# Crystals of space group P-3m1 and their minimum direct gap and volume per atom

The table lists the minimum direct gap and volume per atom of 19 crystals of space group P-3m1. All values were calculated with PBEsol in ABINIT.

\begin{tabular}{lrr}
\hline
crystal & minimum direct gap (eV) & volume per atom (Å³) \\
\hline
Al2BN3 & 4.02 & 7.3 \\
AlGa2N3 & 2.54 & 9.1 \\
YAl5N6 & 1.20 & 9.3 \\
Al2GaInO6 & 2.77 & 10.2 \\
Sc2AlN3 & 1.78 & 10.2 \\
MgAl2C2 & 2.91 & 11.4 \\
GaInCu2O4 & 0.94 & 12.3 \\
Y2AlN3 & 1.38 & 12.3 \\
YIn5N6 & 0.45 & 12.9 \\
ScInCu2O4 & 1.00 & 13.1 \\
Y2O3 & 4.55 & 13.2 \\
Lu2GaInO6 & 1.14 & 13.3 \\
Lu2SO2 & 3.04 & 15.0 \\
La2SO2 & 3.15 & 19.2 \\
CsInMo2O8 & 4.17 & 20.1 \\
Mg3As2 & 0.91 & 21.0 \\
CdPb2SeS2 & 0.65 & 24.4 \\
Rb2LiRhCl6 & 1.69 & 25.1 \\
Cs2PdC2 & 1.72 & 28.3 \\
\hline
\end{tabular}

Sorting by volume per atom gives no clear order in the minimum direct gap. Split the table. The 7 crystals that contain aluminium average 10.0 Å³ in volume per atom. The others average 18.2 Å³.